# Table: band gap and mean nearest-neighbour distance of films with (11-20) faces

Entries: 10 films with (11-20) faces. Columns: band gap and mean nearest-neighbour distance, as calculated with vdW-DF-C09 in SIESTA.

```
crystal              crystal structure                     film  band gap (eV)  mean nearest-neighbour distance (Å)
Y2In(11-20)                   P6_3/mmc                    8.0 Å          0.000                               3.1587
Tl2BrCl(11-20)                    R-3m                    4.5 Å          3.749                               2.9899
YTlS2(11-20)                      R-3m                    7.9 Å          1.805                               2.7288
LaAl2Ge2(11-20)                  P-3m1                    6.5 Å          0.000                               2.6609
LiGaTe2(11-20)                       –  11 Å, Te at the surface          0.638                               2.6046
Li5Ga5Te8Se2(11-20)                  –  11 Å, Se at the surface          0.715                               2.5369
Li5Ga5Te8S2(11-20)                   –   11 Å, S at the surface          0.769                               2.4844
NiAs(11-20)                  NiAs type                    5.4 Å          0.000                               2.3401
HfTiC(11-20)                       R3m                    6.3 Å          0.000                               2.0884
AlN(11-20)                    wurtzite                    4.7 Å          1.981                               1.8425
```

The mean nearest-neighbour distance ranges from 1.8425 Å for AlN(11-20) to 3.1587 Å for Y2In(11-20). This table shows no consistent relation between the band gap and the mean nearest-neighbour distance.